# Maximum atomic spin moment and gap between filled and empty levels for a set of point defects in crystals that contain oxygen

The data cover 11 point defects in crystals that contain oxygen. For each one the table gives the maximum atomic spin moment and gap between filled and empty levels. We calculated them with r2SCAN, using VASP.

\begin{tabular}{lrrrr}
\hline
crystal & crystal structure & defect & max. spin moment of an atom (μB) & gap between filled and empty levels (eV) \\
\hline
LiTaO3 & R3c & In-doped, cell of 40 atoms & 0.453 & 0.426 \\
MnAlO3 & P-1 & Sn-doped, cell of 30 atoms & 4.401 & 0.185 \\
Si3SnO8 & Immm & Bi-doped, cell of 48 atoms & 0.256 & 0.158 \\
LuYTa2O8 & P2 & Hf-doped, cell of 24 atoms & 0.225 & 0.026 \\
SnO2 & – & 25\% In, sheet & 0.148 & 0.000 \\
SrTiO3 & I4/mcm & 4.17\% N & 0.463 & 0.000 \\
MgZnO2 & R3m & Ni-doped, cell of 32 atoms & 1.604 & 0.000 \\
Ti2SnPbO6 & P4mm & 16.7\% F & 0.845 & 0.000 \\
MgMnTeO6 & P312 & Mn interstitial, cell of 28 atoms & 2.779 & 0.000 \\
NaLaZr2O6 & Imm2 & Na-on-La antisite, cell of 40 atoms & 0.383 & 0.000 \\
Ba2ScTaO6 & P4/mmm & Ba vacancy, cell of 29 atoms & 0.301 & 0.000 \\
\hline
\end{tabular}

Sn-doped MnAlO3 has the largest maximum atomic spin moment in the table, 4.401 μB. SnO2 with 25% In has the smallest maximum atomic spin moment, 0.148 μB. Knowing the maximum atomic spin moment of a crystal here does not help predict its gap between filled and empty levels.